## Density of states near the Fermi level and volume per atom of crystals of space group Fm-3m

We calculated the density of states near the Fermi level and volume per atom of 9 crystals of space group Fm-3m with TM, using VASP 6.6.1. The results are summarized in the table.

| crystal | DOS within 0.2 eV of the Fermi level (states/eV per atom) | volume per atom (Å³) |
|---|---|---|
| Ba2FePbO6 | 0.105 | 13.97 |
| Ba2ScTiO6 | 0.673 | 13.69 |
| Ba2ScHfO6 | 0.698 | 14.60 |
| Ba2ScZrO6 | 0.702 | 14.81 |
| Ba2ScSnO6 | 0.787 | 14.49 |
| AlMo3 | 0.835 | 15.24 |
| AlFe3 | 0.875 | 11.45 |
| AlOs3 | 1.023 | 13.95 |
| Rb2WCl6 | 1.183 | 26.05 |

Among these crystals, Rb2WCl6 has the highest density of states near the Fermi level (1.183 states/eV per atom) and Ba2FePbO6 the lowest (0.105 states/eV per atom). The density of states near the Fermi level does not follow the volume per atom in any clear way across this set. On average, the density of states near the Fermi level is 0.593 states/eV per atom for the 5 crystals that contain oxygen, and 0.979 states/eV per atom for the rest. The density of states near the Fermi level changes direction along the group series Ba2ScTiO6 0.673 states/eV per atom, Ba2ScZrO6 0.702 states/eV per atom, Ba2ScHfO6 0.698 states/eV per atom.